This table lists the longitudinal speed of sound and elastic constant C33 of 9 crystals of space group I-4m2. All values were calculated with PET-MAD-S 1.6+D3(BJ) in UPET.

```
crystal      longitudinal speed of sound (km/s)  C33 (GPa)
Si4GeC5                                    10.6      355.0
Zn7Se2S5                                    5.1       99.6
GaIn2As2N                                   4.7      110.1
Mg3Te2S                                     4.3       53.7
Ga3In2SbAs4                                 4.2       89.7
In3As2P                                     4.2       81.8
Mg3Te2Se                                    4.0       52.2
Mg5Te4S                                     4.0       49.5
Ga3In2Sb5                                   3.7       69.4
```

In this set, Si4GeC5 has the highest elastic constant C33: 355.0 GPa. Mg5Te4S lies at the other end, with 49.5 GPa. Now compare elastic constant C33 and longitudinal speed of sound. Crystals with a higher elastic constant C33 mostly have a higher longitudinal speed of sound as well. This is a tendency, not a strict rule. Not every pair follows the trend. For Ga3In2SbAs4 the elastic constant C33 is 89.7 GPa and the longitudinal speed of sound is 4.2 km/s. For Mg3Te2S they are 53.7 GPa and 4.3 km/s. So Ga3In2SbAs4 has the higher elastic constant C33, but its longitudinal speed of sound is lower. Compare two groups. Group one: the 3 crystals that contain tellurium, with a mean elastic constant C33 of 51.8 GPa. Group two: the rest, with 134.3 GPa.